# Computed maximum zone-centre phonon frequency without LO shift, minimum optical phonon frequency and density of crystals that contain aluminium

Calculations with PET-OMAD-S in UPET yield the maximum zone-centre phonon frequency without LO shift, minimum optical phonon frequency and density for 14 crystals that contain aluminium. These values make up the table. The column of mean atomic masses is taken from the formulas rather than computed.

```
crystal             mean atomic mass (u)  max. phonon at Γ, no LO shift (cm⁻¹)  min. optical phonon at Γ (cm⁻¹)  density (g/cm³)
Ti3AlC (Pm-3m)                      36.5                                   711                           249.59             4.27
MgAl4GeN6 (Cm)                      24.1                                   775                           199.67             3.67
Nb3Al5 (Pmmm)                       51.7                                   358                           140.96             5.35
TaAlO4 (I4_1/amd)                   45.3                                   951                           134.89             7.10
YAlO3 (P3m1)                        32.8                                   726                           133.39             4.59
Sc4Al3GaN8 (Pm)                     27.7                                   758                           107.37             4.61
ZrAlNi2 (Heusler)                   58.9                                   285                           100.71             7.05
Al3InP4 (I-42m)                     40.0                                   437                            95.13             3.08
AlGa3B2N6 (Cm)                      28.5                                   953                            82.14             5.08
Al3Ga2AsN4 (R3m)                    35.1                                   753                            66.64             4.60
AlGaIn6N8 (Pm)                      56.1                                   699                            62.63             6.49
Al3Pt5 (Cmmm)                      132.0                                   366                            44.72            15.25
AlGa2InSb4 (Cm)                     96.0                                   306                            33.88             5.29
Al3CuTe2S3 (P-62m)                  55.1                                   455                           -53.29             3.37
```

Among these crystals, AlGa3B2N6 reaches the highest maximum zone-centre phonon frequency without LO shift. The crystal with the lowest maximum zone-centre phonon frequency without LO shift is ZrAlNi2. Where the maximum zone-centre phonon frequency without LO shift is higher, the mean atomic mass is usually lower. One exception is TaAlO4. Its maximum zone-centre phonon frequency without LO shift of 951 cm⁻¹ exceeds the 726 cm⁻¹ of YAlO3, but its mean atomic mass (45.3 u) is higher than that of YAlO3 (32.8 u). The 5 crystals that contain nitrogen have a mean maximum zone-centre phonon frequency without LO shift of 788 cm⁻¹. The others average 511 cm⁻¹. The table lists imaginary phonon frequencies as negative numbers. Where such a number appears, the structure is not stable in the form considered.